## Computed maximum shift of a host atom, defect formation energy and outward shift of the neighbours of phosphorus vacancies in crystals that contain phosphorus

What follows is a table of 15 phosphorus vacancies in crystals that contain phosphorus with their maximum shift of a host atom, defect formation energy and outward shift of the neighbours. None of the values is measured. All were calculated at the PET-OMat-S+D3(BJ) level using UPET.

```
crystal      crystal structure                                                                             defect  max. shift of a host atom (Å)  defect formation energy (eV)  mean outward shift of neighbours (Å)
TaNb3P4                     C2                                          P vacancy (site 3 of 3), cell of 31 atoms                          0.037                           4.6                                 -0.01
Al2GaB3P3N3              P-62m                                                        P vacancy, cell of 35 atoms                          0.170                           5.8                                 -0.16
GaP                   wurtzite              P vacancy, −1.5% biaxial strain in the (0001) plane, cell of 35 atoms                          0.188                           3.2                                 -0.17
InP                zinc blende                                                        P vacancy, cell of 31 atoms                          0.194                           1.8                                 -0.19
KCd4P3                    R-3m  P vacancy (4-fold site), −3% biaxial strain in the (0001) plane, cell of 31 atoms                          0.219                           1.0                                 -0.14
AlGa3P4                  P-43m                                                        P vacancy, cell of 31 atoms                          0.232                           3.4                                 -0.18
Al3Ga3AsP5                P3m1                                          P vacancy (site 5 of 5), cell of 35 atoms                          0.236                           3.3                                 -0.23
GaIn4P5                    R3m                                          P vacancy (site 1 of 5), cell of 29 atoms                          0.264                           2.0                                 -0.25
AlBPN                    P-6m2                                                        P vacancy, cell of 47 atoms                          0.340                           5.3                                 -0.34
Al2GaIn2P5                  Cm                                P vacancy (next to 2 Al and 2 Ga), cell of 29 atoms                          0.348                           3.7                                 -0.14
Al4SbAs2P                 Pmm2                                                        P vacancy, cell of 31 atoms                          0.410                           3.8                                 -0.20
Al2AsP                     R3m                                                        P vacancy, cell of 27 atoms                          0.451                           4.0                                 -0.15
AlGa4In3P8                  Pm                                          P vacancy (site 2 of 8), cell of 31 atoms                          0.520                           3.6                                 -0.07
Ga2AsP                   P-4m2                                                        P vacancy, cell of 31 atoms                          0.676                           3.1                                 -0.16
LiHgP                      R3m                 P vacancy, +3% biaxial strain in the (111) plane, cell of 23 atoms                          0.734                           1.2                                  0.00
```

The outward shift of the neighbours spans from -0.34 Å for the P vacancy in AlBPN up to 0.00 Å for the P vacancy in LiHgP. Knowing the maximum shift of a host atom of a crystal in this table tells us little about its outward shift of the neighbours.

All defects here are neutral. Their energies are given for atoms exchanged with the pure elements.